Films with (111) faces: calculated surface energy, band gap, work function and mean nearest-neighbour distance

We consider 7 films with (111) faces. Their surface energy, band gap, work function and mean nearest-neighbour distance were calculated at the r2SCAN level with VASP and are listed in the table.

```
crystal     crystal structure    film  surface energy (J/m²)  band gap (eV)  work function (eV)  mean nearest-neighbour distance (Å)
Pd3Sn(111)         Cu3Au type   6.9 Å                  1.246          0.000                 4.7                               2.7947
Rh(111)                   fcc   6.6 Å                  2.223          0.000                 5.0                               2.6416
Sn(111)                   fcc   8.2 Å                  0.284          0.000                 3.6                               3.1484
Pd(111)                   fcc  17.9 Å                  1.526          0.000                 5.3                               2.7603
Sr(111)                   bcc  10.8 Å                  0.452          0.000                 2.4                               4.0352
HgPt3(111)         Cu3Au type  11.5 Å                  1.131          0.000                 5.2                               2.8098
YGa3(111)          Cu3Au type  12.2 Å                  0.925          0.000                 3.9                               2.8930
```

The mean nearest-neighbour distance ranges from 2.6416 Å for Rh(111) to 4.0352 Å for Sr(111). A higher surface energy is mostly accompanied by a smaller mean nearest-neighbour distance in this set, though not in every case. Compared with Sn(111), Sr(111) has a higher surface energy (0.452 J/m² versus 0.284 J/m²) but a mean nearest-neighbour distance that is larger (4.0352 Å versus 3.1484 Å), contrary to the general tendency.